Using MACE at the MACE-MPA-0 level, we calculated the Poisson's ratio, mean nearest-neighbour distance and transverse speed of sound of 15 crystals that contain manganese. The results are tabulated below.

| crystal | Poisson's ratio | mean nearest-neighbour distance (Å) | transverse speed of sound (km/s) |
|---|---|---|---|
| MnCrSe2 (Imm2) | 0.3102 | 2.668 | 2.084 |
| Mn2CdFe4Sn (R-3m) | 0.3489 | 2.579 | 2.165 |
| MnFeNiPt (P4mm) | 0.3031 | 2.566 | 2.667 |
| Li6MnCl8 (Fm-3m) | 0.2645 | 2.566 | 2.930 |
| MnCoOsSi (F-43m) | 0.3042 | 2.514 | 2.956 |
| Mn2Ni9Pt (P4/mmm) | 0.2889 | 2.532 | 3.110 |
| Mn3Fe5 (Im-3m) | 0.1955 | 2.441 | 3.162 |
| MnFe3 (Pmma) | 0.2377 | 2.448 | 3.171 |
| YMn6Si2Ge2Sn2 (P6/mmm) | 0.2252 | 2.596 | 3.311 |
| CaMgMn3O8 (Cm) | 0.3147 | 1.951 | 3.544 |
| MnMoAsP (P3m1) | 0.2386 | 2.366 | 3.658 |
| MnAl5Co2Ni2 (P4/mmm) | 0.2735 | 2.486 | 3.737 |
| MnCo2NiB4 (Pm) | 0.2773 | 1.958 | 4.148 |
| MnCoB2 (P2_1/m) | 0.2197 | 1.950 | 4.517 |
| VMnAlB2 (C2/m) | 0.2403 | 2.029 | 5.085 |

VMnAlB2 tops the table for transverse speed of sound with 5.085 km/s, while MnCrSe2 comes last with 2.084 km/s. On the whole, the transverse speed of sound tends to fall as the mean nearest-neighbour distance rises.

For YMn6Si2Ge2Sn2 and MnCoOsSi the pattern is reversed: YMn6Si2Ge2Sn2 has the larger mean nearest-neighbour distance (2.596 Å vs 2.514 Å) but the higher transverse speed of sound (3.311 km/s vs 2.956 km/s). The 3 crystals that contain boron have a mean transverse speed of sound of 4.583 km/s, compared with 3.041 km/s for the rest.